## Calculated density, mean nearest-neighbour distance and lattice parameter c for crystals of space group P321 that contain nitrogen

Listed here are 7 crystals of space group P321 that contain nitrogen together with their density, mean nearest-neighbour distance and lattice parameter c, which were obtained from PBEsol calculations in Quantum ESPRESSO 7.5. Mean atomic masses were obtained from the formulas and are not outputs of the calculations.

```
crystal    density (g/cm³)  mean nearest-neighbour distance (Å)  mean atomic mass (u)  c (Å)
TiNbN2               6.521                                 2.04                    42   5.69
NbVN2                6.987                                 1.99                    43   5.56
NbMoN2               8.259                                 2.04                    54   5.72
TaVN2               10.546                                 2.00                    65   5.57
Ta3NbV2N6           10.809                                 2.05                    68   5.61
Ta3Nb2VN6           10.918                                 2.03                    72   5.75
TaNbN2              11.169                                 2.07                    75   5.78
```

Moving to entries with a larger lattice parameter c, one usually finds that the mean nearest-neighbour distance is larger as well. One deviation concerns Ta3Nb2VN6 and Ta3NbV2N6, where the lattice parameter c is larger for Ta3Nb2VN6 (5.75 Å, compared with 5.61 Å for Ta3NbV2N6) but the mean nearest-neighbour distance of Ta3Nb2VN6 (2.03 Å) is smaller than that of Ta3NbV2N6 (2.05 Å). Across the table, the lattice parameter c ranges from 5.56 Å for NbVN2 to 5.78 Å for TaNbN2.